Table of lattice parameter a, elastic constant C13 and transverse speed of sound for crystals of space group P312 that contain molybdenum

For 6 crystals of space group P312 that contain molybdenum, we calculated the lattice parameter a, elastic constant C13 and transverse speed of sound with MACE-MPA-0 in MACE, and the results are collected below. The mean atomic mass is not a calculated result. It follows directly from the chemical formula.

| crystal | a (Å) | C13 (GPa) | mean atomic mass (u) | transverse speed of sound (km/s) |
|---|---|---|---|---|
| CaZrMoO6 | 5.380 | 46 | 35.9 | 3.02 |
| CaMoSnO6 | 5.366 | 54 | 39.0 | 3.04 |
| CaHfMoO6 | 5.339 | 50 | 45.6 | 2.82 |
| Al7Ni3WMo | 4.816 | 93 | 53.7 | 2.95 |
| Al7Rh3WMo | 4.934 | 106 | 64.8 | 2.99 |
| Al7Ir3WMo | 4.923 | 113 | 87.1 | 2.64 |

The elastic constant C13 is highest for Al7Ir3WMo and lowest for CaZrMoO6, at 113 GPa and 46 GPa respectively. A higher elastic constant C13 tends to go with a higher mean atomic mass, although not in every case. Comparing CaMoSnO6 and CaHfMoO6 shows an exception. The elastic constant C13 is higher for CaMoSnO6 (54 GPa) than for CaHfMoO6 (50 GPa). The mean atomic mass, however, is lower for CaMoSnO6 (39.0 u) than for CaHfMoO6 (45.6 u). Taking only the 3 crystals that contain calcium, the mean elastic constant C13 is 50 GPa. For the others it is 104 GPa.